## Crystals that contain silicon: density and mean nearest-neighbour distance

For 11 crystals that contain silicon I calculated the density and mean nearest-neighbour distance with SevenNet-0, using SevenNet. The results are in the table below. The mean atomic mass needs no calculation and follows directly from each formula.

```
crystal	structure	density (g/cm³)	mean nearest-neighbour distance (Å)	mean atomic mass (u)
SiO2	P6_3/mmc	1.924	1.6147	20.0
Si9Ge	I-4	2.612	2.3700	32.5
TiSi3C4	P3m1	3.386	1.9079	22.5
SiGe	P-6m2	3.807	2.4123	50.4
Si3Ge4Sn	I-42m	4.379	2.4533	61.7
MgZnSiGeO6	R3	4.893	1.8655	28.6
Zr2Hf2Si3GeO16	P-4m2	5.792	1.7480	39.7
Cd4SiSnO8	P2/m	6.964	2.0597	51.7
Co4SiGe	P-6m2	8.358	2.3267	56.1
Pd3PtSi2Ge2	Pm	9.359	2.4793	89.5
CoIrSi2	Pmn2_1	9.718	2.3579	76.8
```

I see a general tendency for a higher mean atomic mass to go with a higher density. One case against the trend: for SiGe the mean atomic mass is 50.4 u and the density is 3.807 g/cm³, for MgZnSiGeO6 the mean atomic mass is 28.6 u and the density is 4.893 g/cm³. The higher mean atomic mass here comes with the lower density.

I would have expected SiGe to be denser than MgZnSiGeO6, given its heavier atoms. Its volume per atom is larger, though (21.966 Å³ against 9.719 Å³), and with density equal to mean atomic mass over volume per atom, that explains the result. Density ranges from 1.924 g/cm³ for SiO2 up to 9.718 g/cm³ for CoIrSi2.